Calculated with PBE+D3(BJ) in Quantum ESPRESSO, the band gap and formation energy of 9 crystals that contain iodine are collected in the table below. Mean atomic masses in the table follow from the formulas and are not results of the calculations. Calculations of this kind do not show whether all of these crystals can be made, and some of them exist only on paper.

| crystal | structure | band gap (eV) | formation energy (eV/atom) | mean atomic mass (u) |
|---|---|---|---|---|
| BiI | P6_3/mmc | 0.0 | 0.27 | 167.9 |
| Cu2SbI | P3m1 | 0.0 | 0.05 | 93.9 |
| SnAs2P2I2 | R3m | 0.0 | 0.05 | 83.5 |
| SiPI | Ima2 | 0.2 | 0.01 | 62.0 |
| Sb2TeSI2 | Pmn2_1 | 1.0 | -0.44 | 109.5 |
| BiAsS2I2 | Pmc2_1 | 1.4 | -0.49 | 100.3 |
| SbSI | P2_1/m | 1.3 | -0.51 | 93.6 |
| CdI2 | R3m | 2.2 | -0.88 | 122.1 |
| NaI | I4_1/amd | 2.6 | -1.39 | 74.9 |

In most cases, the crystals whose band gap is larger have a lower formation energy. Not every pair follows this. For BiAsS2I2, the band gap is larger than for SbSI (1.4 eV against 1.3 eV), but the formation energy is higher (-0.49 eV/atom against -0.51 eV/atom).